## Shear modulus, elastic constant C11 and isotopically pure lattice thermal conductivity at 300 K of crystals that contain phosphorus

The data cover 9 crystals that contain phosphorus. For each one the table gives the shear modulus, elastic constant C11 and isotopically pure lattice thermal conductivity at 300 K. We calculated them with PET-MAD-S 1.6+D3(BJ), using UPET 0.3.1.

| crystal | shear modulus (GPa) | C11 (GPa) | lattice thermal conductivity at 300 K, single isotopes (W/(m K)) |
|---|---|---|---|
| AlGa4P5 (R3m) | 49.66 | 157.9 | 58.8 |
| InP (zinc blende) | 29.64 | 90.8 | 71.3 |
| In6As5P (P3m1) | 26.56 | 97.0 | 21.0 |
| InP (wurtzite) | 29.55 | 109.8 | 66.4 |
| Al6As5P (P3m1) | 41.36 | 134.8 | 61.3 |
| CaAlPO (P6_3mc) | 50.34 | 160.6 | 12.8 |
| GaP (wurtzite) | 51.10 | 157.1 | 118.2 |
| GaAlP2 (P3m1) | 49.42 | 154.5 | 60.3 |
| Ga6As5P (P3m1) | 42.60 | 131.0 | 30.4 |

The highest elastic constant C11 belongs to CaAlPO (160.6 GPa). The lowest elastic constant C11 belongs to InP (zinc blende) (90.8 GPa). The table shows a trend. Where the elastic constant C11 is higher, the shear modulus is mostly higher. The trend does not hold for AlGa4P5 and GaP. Elastic constant C11: 157.9 GPa for AlGa4P5, 157.1 GPa for GaP. Shear modulus: 49.66 GPa for AlGa4P5, 51.10 GPa for GaP. So AlGa4P5 has the higher elastic constant C11, but its shear modulus is lower. Replacing one element by the next one down its group lowers the elastic constant C11 each time: Al6As5P 134.8 GPa, Ga6As5P 131.0 GPa, In6As5P 97.0 GPa.